## Summary of maximum gap near the Fermi level and substitution energy for point defects in crystals that contain oxygen

This memo collects calculated maximum gap near the Fermi level and substitution energy for 19 point defects in crystals that contain oxygen. The calculations were run with PBEsol in the unnamed plane-wave code.

```
crystal    crystal structure                      defect  max. gap near the Fermi level (eV)  substitution energy (eV)
Ag2O3                   Fdd2  Pb-doped, cell of 30 atoms                               0.363                     -2.25
ThSeO                 P4/nmm   S-doped, cell of 24 atoms                               0.622                     -0.34
MgZn5O6                 P3m1  Ga-doped, cell of 36 atoms                               0.725                     -0.24
LiO                 P6_3/mmc  Ca-doped, cell of 72 atoms                               1.680                      0.17
MgCoGeO4                Imma  Sn-doped, cell of 28 atoms                               0.738                      0.48
Sc2SeO2               I4/mmm   I-doped, cell of 25 atoms                               1.260                      0.87
Cu2O                   Pn-3m  Pt-doped, cell of 24 atoms                               0.329                      0.88
MgZnO2                  R-3m   F-doped, cell of 28 atoms                               2.208                      1.13
InCuO2                  R-3m  Se-doped, cell of 28 atoms                               0.395                      3.15
MgSnO3                   R-3  Li-doped, cell of 40 atoms                               2.754                      3.94
Li2MnO3                 C2/m   N-doped, cell of 36 atoms                               0.774                      4.19
BaY2O4                spinel  Rb-doped, cell of 56 atoms                               3.378                      4.58
SrLu2O4                 Cmcm  In-doped, cell of 28 atoms                               1.409                      4.66
MgO2                    Pa-3  Pb-doped, cell of 48 atoms                               2.551                      4.92
Mg3ZnO4                 R-3m   N-doped, cell of 32 atoms                               2.558                      5.04
Al2PbO4                 Ama2  Ge-doped, cell of 42 atoms                               3.715                      5.13
ScAlGa2O6                 R3  Ge-doped, cell of 40 atoms                               3.300                      5.51
LiNbO3                   R3c  Au-doped, cell of 40 atoms                               2.297                      5.52
Al2SiGeO7                 Cm  Sb-doped, cell of 44 atoms                               1.609                      6.92
```

The maximum gap near the Fermi level and the substitution energy mostly move in the same direction. A crystal with a larger maximum gap near the Fermi level usually also has a higher substitution energy. One exception: Rb-doped BaY2O4 has a larger maximum gap near the Fermi level than Sb-doped Al2SiGeO7 (3.378 eV against 1.609 eV), while the substitution energy of Rb-doped BaY2O4 is lower (4.58 eV against 6.92 eV). The 3 crystals that contain aluminium have a mean substitution energy of 5.85 eV. For the others, the mean is 2.29 eV.

Each defect is neutral, and the pure elements serve as the source and sink for the atoms exchanged.